## Calculated densities of states near the Fermi level of crystals that contain iridium

The table lists the densities of states near the Fermi level of 14 crystals that contain iridium, calculated with WC in FLEUR. Geometries come from a separate, earlier relaxation with PBEsol. Unlike the other columns, the mean atomic mass comes from the formula, not from the calculations.

```
crystal     structure  mean atomic mass (u)  DOS within 0.2 eV of the Fermi level (states/eV per atom)
Hg2Ir          P4/mmm                 197.8                                                       0.48
Pd2Ir7          P-31m                 173.2                                                       1.17
IrRu4W           Amm2                 130.1                                                       0.82
LaIr3Si2       P6/mmm                 128.6                                                       0.25
PdIrGe         P4/nmm                 123.8                                                       0.68
Ga2Cd4AgIr        R3m                 111.1                                                       0.40
PtIrSi2        P2_1/m                 110.9                                                       0.13
Ta2Co5Ir         Amm2                 106.1                                                       0.86
Mn3Ir        P6_3/mmc                  89.3                                                       1.07
Ti4Pd3Ir       P4/mmm                  87.9                                                       1.30
IrO2           rutile                  74.7                                                       0.48
Sc2V2CuIr      P4/mmm                  74.6                                                       0.81
Al4CuIr        P4/mmm                  60.6                                                       0.41
CoIrSi4        P4/mmm                  60.6                                                       0.34
```

The lowest density of states near the Fermi level, 0.13 states/eV per atom, belongs to PtIrSi2, and the highest, 1.30 states/eV per atom, to Ti4Pd3Ir. The density of states near the Fermi level and the mean atomic mass show no clear relation in this table. With a density of states near the Fermi level of 0.82 states/eV per atom, IrRu4W nearly matches Sc2V2CuIr at 0.81 states/eV per atom, yet the mean atomic mass differs markedly, 130.1 u against 74.6 u.